**Mean nearest-neighbour distance, Young's modulus, bulk modulus and formation energy of crystals that contain tantalum**

This brief covers 11 crystals that contain tantalum. Their mean nearest-neighbour distance, Young's modulus, bulk modulus and formation energy were calculated with PET-MAD-S 1.6, run in UPET.

```
crystal	mean nearest-neighbour distance (Å)	Young's modulus (GPa)	bulk modulus (GPa)	formation energy (eV/atom)
Ta5W3 (P2/m)	2.77	150	170.1	-0.0676
ScTaP2 (P3m1)	2.55	189	129.4	-1.1907
TaMo3 (Fm-3m)	2.76	227	179.4	-0.1145
TaNbW12 (Cmmm)	2.75	288	216.6	-0.0260
Hf4Ta3C7 (C2/m)	2.26	386	233.8	-0.9847
TaW2MoSi8 (P2/m)	2.60	375	182.3	-0.3575
Hf2Ta2NbC5 (Imm2)	2.24	391	245.2	-0.9049
TaMo6 (Fmmm)	2.73	243	173.7	-0.0296
TaNbMo2As4 (P-1)	2.55	183	139.6	-0.4590
TiTa2MoSi8 (Pmm2)	2.50	179	151.5	-0.3335
TaW2Mo2 (Cm)	2.74	259	203.3	-0.0756
```

Where the Young's modulus is higher, the bulk modulus is mostly higher too. ScTaP2 and Ta5W3 run against this: ScTaP2 has the higher Young's modulus (189 GPa against 150 GPa), yet its bulk modulus is lower, 129.4 GPa against 170.1 GPa. The highest Young's modulus belongs to Hf2Ta2NbC5 and the lowest Young's modulus to Ta5W3.